# Calculated density and mean nearest-neighbour distance of crystals of space group Cm

Please find below the density and mean nearest-neighbour distance of 20 crystals of space group Cm, which I calculated with PET-OMAD-S in UPET 0.3.1. I should add that the mean atomic mass comes from the formula, not from the calculations.

```
crystal,mean atomic mass (u),density (g/cm³),mean nearest-neighbour distance (Å)
Si3Ge3Pb2,89.57,5.86,2.464
ZnCd3Te4,114.13,5.81,2.725
Si9C,26.48,2.49,2.174
Ti3Mo5CN7,45.84,7.80,2.130
InB2AsN2,39.90,4.12,1.585
AlGaInAs3,72.72,4.93,2.481
GaIn3Sb2As2,100.94,5.62,2.632
K3NaAg8S6,66.42,5.12,2.624
Mg3ZnSe2S2,45.04,3.20,2.425
NbVO5,31.98,4.09,1.766
Al5Sb4As,69.69,4.16,2.600
Al2InSbP2,58.75,3.98,2.439
TaNbSb2,129.34,10.36,2.769
Ca2As5P,60.72,4.63,2.529
ScGaO3,32.54,4.85,1.944
TaVWP3,84.78,9.88,2.410
Ga7Sb4As3,85.70,5.50,2.519
MgGe2SnN4,43.04,5.37,1.910
TaNb2VS10,52.74,3.81,2.308
Li3V3SeS5,34.41,3.92,2.357
```

At 2.769 Å, the mean nearest-neighbour distance of TaNbSb2 is the largest in the table. That of InB2AsN2, at 1.585 Å, is the smallest. There is a general tendency for the mean nearest-neighbour distance to be larger where the mean atomic mass is higher. For Si3Ge3Pb2 and K3NaAg8S6 the tendency is reversed. The mean atomic mass is 89.57 u for Si3Ge3Pb2 and 66.42 u for K3NaAg8S6, while the mean nearest-neighbour distance is 2.464 Å and 2.624 Å, so that the mean nearest-neighbour distance of Si3Ge3Pb2 is smaller despite its higher mean atomic mass. Comparing InB2AsN2 with Si9C gives a further counterexample: the mean atomic mass is 39.90 u for InB2AsN2 and 26.48 u for Si9C, whereas the mean nearest-neighbour distance is 1.585 Å for InB2AsN2 and 2.174 Å for Si9C, so the mean nearest-neighbour distance of InB2AsN2 is smaller despite its higher mean atomic mass.

Whether each of these crystals can be made is not something these calculations reveal, and a number of them exist only on paper.